# Films that contain gallium: mean nearest-neighbour distance and surface energy

The following 18 films that contain gallium were calculated with PET-OMAD-S, using UPET. For each crystal the table shows the mean nearest-neighbour distance and surface energy.

```
crystal           crystal structure    film  mean nearest-neighbour distance (Å)  surface energy (J/m²)
GaP(11-20)                 wurtzite   3.8 Å                                 2.29                  0.696
GaInAs2(11-20)                  R3m   4.2 Å                                 2.48                  0.475
Al2GaP3(11-20)                 P3m1   3.8 Å                                 2.29                  0.809
Ga3As2P(100)                  I-4m2   4.0 Å                                 2.35                  0.601
Ga5As3P2(11-20)                 R3m   6.0 Å                                 2.39                  0.746
Ti3Ga(0001)                P6_3/mmc   6.9 Å                                 2.74                  1.917
InGaZnO4(11-20)                 R3m   5.0 Å                                 1.94                  1.232
Ga3AsP2(100)                   Imm2   5.8 Å                                 2.35                  0.828
VGaC2(11-20)                   P3m1   5.1 Å                                 1.86                  1.475
Al2Ga3SbAs4(010)               Imm2   6.2 Å                                 2.47                  0.667
GaCuTe2(110)                  I-42d   6.4 Å                                 2.54                  0.326
NbGa3(100)                   I4/mmm   7.7 Å                                 2.65                  1.571
Li2GaPTe(110)                P4/mmm  10.1 Å                                 2.53                  0.326
GaAlP2(010)                  Pmc2_1  13.3 Å                                 2.33                  0.912
AlGaInAs3(110)               C222_1  16.5 Å                                 2.52                  1.096
AlGa4As5(100)                  Imm2   4.0 Å                                 2.41                  0.581
Li3GaIn(11-20)                  R3m   4.5 Å                                 2.71                  0.639
GaRu2P(001)                    P2_1   9.7 Å                                 2.36                  1.975
```

Knowing the mean nearest-neighbour distance of a crystal in this table tells you little about its surface energy. Ti3Ga(0001) and Li3GaIn(11-20) have nearly the same mean nearest-neighbour distance (2.74 Å and 2.71 Å) but clearly different surface energies: 1.917 J/m² and 0.639 J/m².